This entry collects the ionisation energy, electron affinity and band gap of 14 films with (11-20) faces. The values are results of WC calculations performed with SIESTA. Structural relaxation preceded these calculations and was carried out with PBE.

```
crystal             crystal structure             film  ionisation energy (eV)  electron affinity (eV)  band gap (eV)
HgSnCO(11-20)                     R3m           14.5 Å                     5.0                   4.755           0.24
Al2In3As2P3(11-20)                R3m            6.2 Å                     5.2                   4.635           0.58
Si2GeC(11-20)                     R3m            3.5 Å                     4.8                   4.152           0.60
AgBiAsI(11-20)                   P3m1            8.5 Å                     5.2                   4.617           0.61
GaAlAs2(11-20)                    R3m           10.2 Å                     5.1                   4.268           0.83
CaBe2CS(11-20)                   P3m1            5.1 Å                     3.1                   1.900           1.18
BaPbSeS(11-20)                    R3m            6.8 Å                     3.8                   2.567           1.18
AlInCdO4(11-20)                   R3m            6.7 Å                     6.1                   4.885           1.19
AlGa2P3(11-20)                   P3m1            7.8 Å                     5.4                   4.108           1.26
SiGe3Sn2(11-20)                  P3m1  4.2 Å, H-capped                     4.9                   3.212           1.73
AlGa2N3(11-20)                   P3m1            9.5 Å                     5.7                   3.874           1.79
YAlO3(11-20)                     R-3c            8.0 Å                     6.3                   2.438           3.90
KCaCO3F(11-20)                  P-6m2           12.9 Å                     5.5                   1.134           4.32
Ca2ClF3(11-20)                    R3m            5.9 Å                     6.2                   0.806           5.38
```

In general, a larger band gap is accompanied by a smaller electron affinity, though the relation is not strict. The tendency does not hold for AlInCdO4(11-20) and Si2GeC(11-20). With a band gap of 1.19 eV, AlInCdO4(11-20) lies above Si2GeC(11-20) at 0.60 eV, yet the electron affinity of AlInCdO4(11-20) is larger, with 4.885 eV against 4.152 eV. Of the crystals in the table, Ca2ClF3(11-20) has the largest band gap, at 5.38 eV, and HgSnCO(11-20) the smallest, at 0.24 eV. A mean band gap of 3.63 eV is found for the 3 crystals that contain calcium, and one of 1.26 eV for all other crystals in the table.